Crystals of space group P4/mmm and their density and mean nearest-neighbour distance

The density and mean nearest-neighbour distance were calculated for 16 crystals of space group P4/mmm. The method is LDA. The program is SIESTA. Mean atomic mass is fixed by the formula. It is not an output of the calculations.

| crystal | density (g/cm³) | mean nearest-neighbour distance (Å) | mean atomic mass (u) |
|---|---|---|---|
| Sr2ZrSnO6 | 5.920 | 2.1929 | 48.1 |
| BaCaZr2O6 | 5.441 | 2.2125 | 45.6 |
| NaBr2F | 3.857 | 2.3991 | 50.4 |
| ZnNi | 9.351 | 2.4394 | 62.0 |
| Ta3Al5 | 9.026 | 2.7590 | 84.7 |
| ZrSn3O6 | 6.673 | 2.1930 | 54.3 |
| Pd4SiGe | 9.499 | 2.4399 | 87.7 |
| ZrTiC2 | 6.023 | 2.2336 | 40.8 |
| TiCu | 7.042 | 2.6381 | 55.7 |
| AlIn | 5.702 | 2.9966 | 70.9 |
| CaMg2AsN | 3.569 | 2.3239 | 35.5 |
| ZrZnSeO2 | 5.117 | 2.3002 | 53.5 |
| KAgF3 | 4.441 | 2.2946 | 40.8 |
| ZrHgSeO2 | 7.545 | 2.3179 | 80.6 |
| ZrCdSeO2 | 5.932 | 2.3151 | 62.9 |
| Li4SO | 1.890 | 2.1507 | 12.6 |

Crystals with a higher mean atomic mass mostly have a larger mean nearest-neighbour distance. Compare ZrSn3O6 and CaMg2AsN. ZrSn3O6 has a higher mean atomic mass, 54.3 u against 35.5 u. Yet its mean nearest-neighbour distance is smaller, 2.1930 Å against 2.3239 Å. The largest value of the mean nearest-neighbour distance is 2.9966 Å, for AlIn. The smallest is 2.1507 Å, for Li4SO. Volumes from LDA are usually a little smaller than measured ones. The densities are then slightly too high.